The table below lists the mean nearest-neighbour distance, band gap and density of 8 crystals that contain selenium, as calculated with RPBE+D3 in GPAW 26.7.0. The values of mean atomic mass were taken from the formulas and are not outputs of the calculations.

```
crystal	mean nearest-neighbour distance (Å)	band gap (eV)	density (g/cm³)	mean atomic mass (u)
Zn2SeS (P-4m2)	2.375	1.750	4.738	60.4
Cd2SeS (P-4m2)	2.581	0.923	5.137	84.0
GaSe (R3m)	2.476	0.770	4.854	74.3
Bi2Te2Se (R3m)	3.040	0.536	7.538	150.4
GaInSe2 (P6_3mc)	2.586	0.385	5.115	85.6
LiBiSe3 (R-3c)	2.536	0.000	5.987	90.6
Hg2SeS (P-4m2)	2.614	0.000	7.534	128.1
Cu2TeSe (P-6m2)	2.641	0.000	7.362	83.4
```

As a rule, though not without exceptions, the crystals with the higher density are also those with the larger mean nearest-neighbour distance. This does not hold for LiBiSe3 and GaInSe2. The density is 5.987 g/cm³ for LiBiSe3 and 5.115 g/cm³ for GaInSe2, whereas the mean nearest-neighbour distance is 2.536 Å for LiBiSe3 and 2.586 Å for GaInSe2, so that the mean nearest-neighbour distance of LiBiSe3 is smaller. A monotonic increase in density is seen down the group in the series Zn2SeS 4.738 g/cm³, Cd2SeS 5.137 g/cm³, Hg2SeS 7.534 g/cm³. The highest density in the table belongs to Bi2Te2Se (7.538 g/cm³). The lowest belongs to Zn2SeS (4.738 g/cm³).